Here we summarize r2SCAN calculations in VASP 6.6.1 of the shear modulus, maximum zone-centre phonon frequency without LO shift and longitudinal speed of sound for 8 crystals of space group Pnma.

| crystal | shear modulus (GPa) | max. phonon at Γ, no LO shift (cm⁻¹) | longitudinal speed of sound (km/s) |
|---|---|---|---|
| ZrPdSi | 98.0 | 360 | 6.305 |
| TaPtSi | 81.6 | 430 | 4.857 |
| MoP | 120.0 | 409 | 7.069 |
| PtSi | 76.0 | 411 | 4.872 |
| TlAgS | 10.8 | 266 | 2.482 |
| ZrPtSi | 108.9 | 382 | 5.669 |
| ZrNiSi | 107.1 | 399 | 6.894 |
| HfWSi | 118.1 | 418 | 5.304 |

The maximum zone-centre phonon frequency without LO shift is highest for TaPtSi, with 430 cm⁻¹, and lowest for TlAgS, with 266 cm⁻¹. The maximum zone-centre phonon frequency without LO shift and the shear modulus do not show any clear connection across these crystals. For MoP and PtSi, the maximum zone-centre phonon frequency without LO shift hardly differs (409 cm⁻¹ against 411 cm⁻¹), whereas the shear modulus does (120.0 GPa against 76.0 GPa).